The table lists the mean nearest-neighbour distance, band gap, interlayer binding energy and layer spacing of 14 sheets that contain selenium, calculated with PBE+D3(BJ) in GPAW 26.7.0.

| crystal | form | mean nearest-neighbour distance (Å) | band gap (eV) | binding energy of the two layers (J/m²) | layer spacing (Å) |
|---|---|---|---|---|---|
| MoTeSe | parallel, Te over Se | 2.5952 | 0.78 | 0.36 | 7.2862 |
| GaInSeS | parallel, S over a hollow | 2.5081 | 1.26 | 0.29 | 8.0253 |
| HfTeSe | parallel, Te over Hf | 2.7377 | 0.00 | 0.39 | 6.5614 |
| NiPtSe2 | turned 180°, Se over Pt | 2.3726 | 0.00 | 0.73 | 6.3768 |
| Bi2Se2S | turned 180°, Se over Bi | 2.8735 | 0.57 | 0.37 | 9.5402 |
| InSe | turned 180°, Se over a hollow | 2.6563 | 1.03 | 0.30 | 8.2543 |
| ScSbTe2Se | turned 180°, Te over Se | 2.8743 | 0.00 | 0.43 | 9.9448 |
| TaSe2 | parallel, Se over Se | 2.5973 | 0.00 | 0.38 | 6.8399 |
| ZrTeSe | turned 180°, Se over Te | 2.7476 | 0.00 | 0.31 | 6.9817 |
| BiSbSe3 | parallel, Se over a deeper Se | 2.8595 | 0.36 | 0.40 | 9.4778 |
| In2SeS | parallel, Se over a hollow | 2.5932 | 1.20 | 0.30 | 8.1977 |
| SnSeS | turned 180°, S over S | 2.6385 | 0.69 | 0.32 | 5.9884 |
| Ga2SeS | parallel, S over Ga | 2.4193 | 1.68 | 0.29 | 7.8245 |
| GaInTeSe | parallel, Te over In | 2.6428 | 1.05 | 0.30 | 8.3204 |

The 4 crystals that contain indium have a mean interlayer binding energy of 0.30 J/m², the others one of 0.40 J/m². As a tendency, the interlayer binding energy is lower in those crystals whose band gap is larger. Bi2Se2S and ZrTeSe go against this tendency: Bi2Se2S has the larger band gap of the two (0.57 eV against 0.00 eV), yet its interlayer binding energy, 0.37 J/m², is higher than that of ZrTeSe, 0.31 J/m².